A comparison of density of states near the Fermi level and defect formation energy across oxygen interstitials

Here we consider 15 oxygen interstitials and report their density of states near the Fermi level and defect formation energy, which were calculated at the PBEsol level with Quantum ESPRESSO 7.5.

| crystal | crystal structure | defect | DOS within 0.4 eV of the Fermi level (states/eV per atom) | defect formation energy (eV) |
|---|---|---|---|---|
| Ti2Al5 | R-3m | O interstitial, cell of 29 atoms | 0.65 | −5.70 |
| Ti3AlC | Pm-3m | O interstitial, cell of 41 atoms | 0.63 | −4.21 |
| Rb | bcc | O interstitial, cell of 33 atoms | 0.82 | −2.96 |
| Si3Sn2 | R3m | O interstitial, cell of 31 atoms | 0.19 | −1.87 |
| InBAs2 | P3m1 | O interstitial, cell of 37 atoms | 0.18 | −1.47 |
| Al3Pt2 | P-3m1 | O interstitial, cell of 31 atoms | 0.21 | −1.15 |
| PdPtSi | I-4m2 | O interstitial, +3% biaxial strain in the (001) plane, cell of 25 atoms | 0.34 | 0.16 |
| Hf2TiNbN4 | Pmmm | O interstitial, cell of 33 atoms | 0.36 | 0.26 |
| Cu | fcc | O interstitial, cell of 28 atoms | 0.27 | 0.43 |
| RhRu | R-3m | O interstitial, cell of 33 atoms | 1.08 | 1.50 |
| AgAu2 | P-3m1 | O interstitial, cell of 28 atoms | 0.31 | 1.52 |
| HfTa4C5 | C2/m | O interstitial, cell of 31 atoms | 0.27 | 1.85 |
| PtRu | P4/mmm | O interstitial, cell of 33 atoms | 1.30 | 1.99 |
| NbVC2 | R-3m | O interstitial, cell of 29 atoms | 0.41 | 2.11 |
| MoN | P6_3mc | O interstitial, cell of 33 atoms | 0.42 | 4.25 |

In terms of defect formation energy, the table spans from the O interstitial in Ti2Al5, at −5.70 eV, up to the O interstitial in MoN, at 4.25 eV. There is no evident connection here between the defect formation energy and the density of states near the Fermi level.